Here we collect the bulk modulus, estimated Vickers hardness and Poisson's ratio of 16 crystals of two elements. The values come from calculations with CHGNet 0.3.0, run in the chgnet package.

| crystal | bulk modulus (GPa) | estimated Vickers hardness (GPa) | Poisson's ratio |
|---|---|---|---|
| Si3N4 (Fd-3m) | 245 | 21.6 | 0.2551 |
| AlN (wurtzite) | 216 | 10.6 | 0.3541 |
| Si3N4 (P6_3/m) | 192 | 14.0 | 0.2923 |
| BP (wurtzite) | 152 | 4.1 | 0.4151 |
| BAs (zinc blende) | 104 | 3.2 | 0.4037 |
| InN (wurtzite) | 94 | 4.5 | 0.3571 |
| SiSn (zinc blende) | 77 | 1.9 | 0.4217 |
| Si2Sn (P3m1) | 65 | 2.6 | 0.3764 |
| Si5Ge3 (Amm2) | 64 | 1.1 | 0.4445 |
| Si2Ge (P3m1) | 62 | 1.6 | 0.4174 |
| AlAs (wurtzite) | 59 | 1.8 | 0.4052 |
| GaP (R-3m) | 59 | 2.5 | 0.3717 |
| AlAs (zinc blende) | 57 | 0.9 | 0.4508 |
| AlSb (wurtzite) | 48 | 1.2 | 0.4215 |
| Ge7Sn (P-43m) | 47 | 0.6 | 0.4590 |
| GaAs (wurtzite) | 26 | 0.8 | 0.4040 |

There is a trend between the bulk modulus and the estimated Vickers hardness. Crystals with a higher bulk modulus mostly show a higher estimated Vickers hardness. Si5Ge3 and AlAs (wurtzite) break the pattern. The bulk modulus is 64 GPa for Si5Ge3 and 59 GPa for AlAs (wurtzite). The estimated Vickers hardness is 1.1 GPa for Si5Ge3 and 1.8 GPa for AlAs (wurtzite), so that of Si5Ge3 is lower. Crystals that contain nitrogen number 4. On average their estimated Vickers hardness is 12.7 GPa, against 1.9 GPa for the others.